Calculations with r2SCAN in VASP give the work function and net spin moment per atom of 10 films that contain iron. The table collects the results. A prior relaxation with PBEsol provided the crystal structures.

| crystal | crystal structure | film | work function (eV) | net moment per atom (μB) |
|---|---|---|---|---|
| FeCo(100) | Cmmm | 7.0 Å | 3.828 | 2.390 |
| Mn2Fe5Co3(110) | – | 10 Å, Mn at the surface | 4.470 | 2.701 |
| FeNi(10-11) | R-3m | 6.4 Å | 4.571 | 1.785 |
| Fe2Co2NiPt(010) | Amm2 | 5.5 Å | 4.593 | 1.854 |
| Fe2CoPt(001) | Cmcm | 4.1 Å | 4.814 | 2.189 |
| Fe3Ni(111) | Cu3Au type | 4.0 Å | 4.833 | 2.364 |
| FeCo2Si(110) | Heusler | 7.8 Å | 4.871 | 1.371 |
| FeCoNi2(110) | Pmmm | 6.0 Å | 4.984 | 1.563 |
| FeCo2Pt(110) | – | 8 Å, Pt at the surface | 5.247 | 1.787 |
| FeB4(010) | Pnnm | 5.3 Å | 5.947 | 0.210 |

An inverse trend is visible. Crystals with a larger net spin moment per atom mostly show a smaller work function. Not every pair follows this. Fe3Ni(111) has a net spin moment per atom of 2.364 μB, and FeNi(10-11) one of 1.785 μB. The work function of Fe3Ni(111) is larger, however, at 4.833 eV compared with 4.571 eV.